The following table reports calculated values of the surface energy, mean nearest-neighbour distance and work function for 11 films with (111) faces, obtained at the PBEsol level in GPAW.

| crystal | crystal structure | film | surface energy (J/m²) | mean nearest-neighbour distance (Å) | work function (eV) |
|---|---|---|---|---|---|
| Rh(111) | fcc | 8.8 Å | 2.429 | 2.6526 | 5.29 |
| LaIn3(111) | Cu3Au type | 8.2 Å | 0.873 | 3.1943 | 3.56 |
| LuIn3(111) | Cu3Au type | 5.2 Å | 0.892 | 3.0115 | 3.74 |
| Zr3Cd(111) | Cu3Au type | 5.1 Å | 1.698 | 2.9812 | 4.02 |
| Ir(111) | fcc | 15.5 Å | 2.737 | 2.6822 | 5.58 |
| Ru(111) | fcc | 6.5 Å | 2.658 | 2.6033 | 5.19 |
| TiZn3(111) | Cu3Au type | 6.7 Å | 1.684 | 2.6805 | 4.01 |
| SrBi3(111) | Cu3Au type | 5.8 Å | 0.462 | 3.3313 | 3.56 |
| YIn3(111) | Cu3Au type | 10.5 Å | 0.836 | 3.1622 | 4.06 |
| W(111) | bcc | 7.3 Å | 4.060 | 2.5845 | 4.37 |
| Cu(111) | fcc | 8.3 Å | 1.603 | 2.5051 | 4.89 |

In most of these crystals a larger work function is matched by a higher surface energy, although this holds as a tendency rather than a rule. A counterexample is provided by Rh(111), whose work function is larger than that of W(111) (5.29 eV against 4.37 eV) while its surface energy is lower (2.429 J/m² against 4.060 J/m²). A similar exception appears for YIn3(111) and LuIn3(111). Here YIn3(111) shows the larger work function (4.06 eV versus 3.74 eV), and yet the surface energy of YIn3(111), 0.836 J/m², is lower than the 0.892 J/m² obtained for LuIn3(111). A mean surface energy of 0.867 J/m² is found for the 3 crystals that contain indium, whereas the others reach an average of 2.166 J/m².